For 17 films with (010) faces that contain germanium we calculated the surface energy, density of states near the Fermi level and mean nearest-neighbour distance with PBE in the unnamed plane-wave code, and the results are in the table below.

| crystal | crystal structure | film | surface energy (J/m²) | DOS within 0.2 eV of the Fermi level (states/eV per atom) | mean nearest-neighbour distance (Å) |
|---|---|---|---|---|---|
| Si2Ge3Sn2C(010) | Cm | 9.7 Å | 0.36 | 0.3 | 2.253 |
| SiGe2Pb(010) | Pmn2_1 | 8.5 Å | 0.51 | 0.3 | 2.483 |
| Si3Ge4Sn2C(010) | Imm2 | 6.0 Å | 0.85 | 0.4 | 2.372 |
| Si5GeC2(010) | Cm | 10.6 Å | 0.87 | 0.2 | 1.908 |
| PdPtSiGe(010) | P2_1/m | 3.6 Å | 0.95 | 0.7 | 2.436 |
| CaLaCu4Ge4(010) | C2/m | 4.2 Å | 1.07 | 0.6 | 2.544 |
| ZrWSi2Ge2(010) | Amm2 | 4.8 Å | 1.28 | 0.7 | 2.573 |
| TiNbGe4(010) | Amm2 | 9.3 Å | 1.28 | 0.6 | 2.615 |
| NiPdSiGe(010) | Pmn2_1 | 11.5 Å | 1.28 | 0.5 | 2.383 |
| NiPd2IrGe2(010) | P2_1/m | 7.5 Å | 1.43 | 0.5 | 2.436 |
| Ti2SiGe(010) | C2/m | 5.5 Å | 1.63 | 1.0 | 2.637 |
| WMoSi2Ge2(010) | Amm2 | 4.6 Å | 1.80 | 0.7 | 2.548 |
| Ni2SiGe(010) | Pmc2_1 | 5.7 Å | 1.86 | 0.7 | 2.282 |
| WSiGe(010) | Pmmn | 12.1 Å | 1.88 | 0.7 | 2.618 |
| Hf3CoPd2Ge3(010) | Amm2 | 5.9 Å | 1.98 | 0.8 | 2.610 |
| CoNiGe2(010) | Pmn2_1 | 5.3 Å | 1.99 | 1.1 | 2.379 |
| W2Si3Ge(010) | Amm2 | 6.9 Å | 2.06 | 0.6 | 2.543 |

On the whole, the density of states near the Fermi level and the surface energy go up together: a higher density of states near the Fermi level tends to come with a higher surface energy. Ti2SiGe(010) and W2Si3Ge(010) do not follow this. The density of states near the Fermi level of Ti2SiGe(010) is higher (1.0 states/eV per atom versus 0.6 states/eV per atom), but its surface energy of 1.63 J/m² is lower than the 2.06 J/m² of W2Si3Ge(010). The same happens with PdPtSiGe(010) and NiPd2IrGe2(010). Of the two, PdPtSiGe(010) has the higher density of states near the Fermi level (0.7 states/eV per atom vs. 0.5 states/eV per atom), while its surface energy (0.95 J/m²) is lower than that of NiPd2IrGe2(010) (1.43 J/m²).